**Point defects in crystals that contain phosphorus, calculated defect formation energy and maximum shift of a host atom**

The table lists the defect formation energy and maximum shift of a host atom of 11 point defects in crystals that contain phosphorus, calculated with MACE-MPA-0 in MACE.

```json
[
  {"crystal": "In4SbAs2P", "crystal structure": "Pm", "defect": "Sb interstitial, cell of 33 atoms", "defect formation energy (eV)": 2.3, "max. shift of a host atom (Å)": 2.3},
  {"crystal": "GaIn3P4", "crystal structure": "P3m1", "defect": "P vacancy (site 3 of 8), cell of 47 atoms", "defect formation energy (eV)": 2.7, "max. shift of a host atom (Å)": 0.6},
  {"crystal": "Na4HgP2", "crystal structure": "R-3m", "defect": "Na vacancy (10-fold site), cell of 27 atoms", "defect formation energy (eV)": 1.2, "max. shift of a host atom (Å)": 0.4},
  {"crystal": "AlP", "crystal structure": "zinc blende", "defect": "P vacancy, cell of 53 atoms", "defect formation energy (eV)": 3.5, "max. shift of a host atom (Å)": 0.3},
  {"crystal": "BeGeAsP", "crystal structure": "R3m", "defect": "Be-on-Ge antisite, cell of 28 atoms", "defect formation energy (eV)": 0.0, "max. shift of a host atom (Å)": 0.2},
  {"crystal": "ZrRuP", "crystal structure": "P-62m", "defect": "Ru-on-P antisite (next to 6 Ru and 3 Zr), cell of 27 atoms", "defect formation energy (eV)": 2.7, "max. shift of a host atom (Å)": 0.2},
  {"crystal": "Al3InP4", "crystal structure": "P-43m", "defect": "In-on-Al antisite, cell of 32 atoms", "defect formation energy (eV)": 0.9, "max. shift of a host atom (Å)": 0.1},
  {"crystal": "LuPO4", "crystal structure": "I4_1/amd", "defect": "Lu vacancy, cell of 35 atoms", "defect formation energy (eV)": 15.5, "max. shift of a host atom (Å)": 0.1},
  {"crystal": "Al3As2P", "crystal structure": "I-4m2", "defect": "P-on-Al antisite (next to 4 As), cell of 30 atoms", "defect formation energy (eV)": 2.1, "max. shift of a host atom (Å)": 0.1},
  {"crystal": "TaNb7As2P6", "crystal structure": "Cm", "defect": "P vacancy (site 1 of 6), cell of 31 atoms", "defect formation energy (eV)": 3.4, "max. shift of a host atom (Å)": 0.0},
  {"crystal": "GaAlP2", "crystal structure": "P-4m2", "defect": "Al-on-Ga antisite, cell of 32 atoms", "defect formation energy (eV)": -0.4, "max. shift of a host atom (Å)": 0.0}
]
```

Mean maximum shift of a host atom: 1.0 Å for the 3 crystals that contain indium, 0.2 Å for the rest. No clear link between maximum shift of a host atom and defect formation energy appears here.

Convention: defects are neutral, and the reference for added or removed atoms is the pure elements.